This table covers 19 crystals of space group P4/mmm. Its columns give the elastic constant C33, transverse speed of sound, longitudinal speed of sound and elastic constant C11. The numbers come from MACE-MPA-0 calculations run in MACE.

| crystal | C33 (GPa) | transverse speed of sound (km/s) | longitudinal speed of sound (km/s) | C11 (GPa) |
|---|---|---|---|---|
| IrRu | 650 | 3.81 | 6.496 | 752.58 |
| TiNbN2 | 579 | 4.04 | 7.922 | 425.43 |
| TaNbCN | 491 | 3.16 | 6.568 | 550.72 |
| Al5CoRu4 | 354 | 3.97 | 6.801 | 343.06 |
| Co2Ni9Pt | 311 | 3.17 | 5.928 | 313.47 |
| PtRuW6 | 305 | 1.46 | 4.182 | 304.53 |
| BaHfAl2O6 | 298 | 3.55 | 6.481 | 274.15 |
| GaCo4Ru3 | 289 | 3.18 | 5.883 | 329.91 |
| SrCaSn2O6 | 283 | 3.84 | 6.758 | 279.71 |
| LiSn2BiO6 | 272 | 3.14 | 5.930 | 274.05 |
| MnFeNi5Pd | 271 | 3.25 | 5.876 | 260.41 |
| Y2PN | 235 | 3.88 | 6.525 | 200.24 |
| EuTiSO2 | 215 | 3.51 | 6.317 | 276.07 |
| AlCu2Mo | 172 | 2.69 | 5.697 | 259.62 |
| GaInP2 | 169 | 2.81 | 5.137 | 138.08 |
| Sc2PBr3 | 163 | 2.86 | 4.925 | 112.44 |
| Ge3PbTeSe3 | 126 | 2.08 | 3.716 | 132.84 |
| Al2TeS | 100 | 2.55 | 4.546 | 91.87 |
| La2TlCdAg4 | 68 | 1.24 | 2.865 | 72.54 |

There is a tendency in the table. Crystals with a higher elastic constant C33 generally show a higher elastic constant C11. It holds for most crystals, but not necessarily for all. The trend has exceptions, and PtRuW6 and GaCo4Ru3 are one example. PtRuW6 has a higher elastic constant C33 than GaCo4Ru3 (305 GPa versus 289 GPa). Still, the elastic constant C11 of PtRuW6 is lower (304.53 GPa versus 329.91 GPa). Let us start with the elastic constant C11. IrRu has the highest elastic constant C11 in the table, at 752.58 GPa. La2TlCdAg4 has the lowest, at 72.54 GPa.